## Table of minimum direct gaps: crystals of space group Pm-3m

Below are minimum direct gaps for 9 crystals of space group Pm-3m. The values come from r2SCAN calculations run in VASP. The crystal structures were relaxed beforehand with PBEsol. Mean atomic mass is a property of the formula, not a result of these runs.

```
crystal   minimum direct gap (eV)  mean atomic mass (u)
Pb4SeS3                     0.467                125.49
Ba3GeTe4                    1.240                124.38
Cd4SeS3                     1.288                 78.10
Ba3GeS4                     1.475                 76.61
Ba3GeO4                     1.617                 68.58
Zn3NCl3                     1.377                 45.21
Mg3NCl3                     3.158                 27.61
GaAl3N4                     2.650                 25.84
Mg3ZnO4                     4.228                 25.29
```

The table shows a tendency: a larger minimum direct gap goes mostly with a lower mean atomic mass. Against the trend, Ba3GeS4 has a larger minimum direct gap than Zn3NCl3, 1.475 eV against 1.377 eV, and a mean atomic mass that is higher, 76.61 u against 45.21 u. Of the crystals listed, 3 contain sulfur. For them the minimum direct gap averages 1.077 eV. The remaining crystals average 2.378 eV. The minimum direct gap ranges from 0.467 eV for Pb4SeS3 to 4.228 eV for Mg3ZnO4.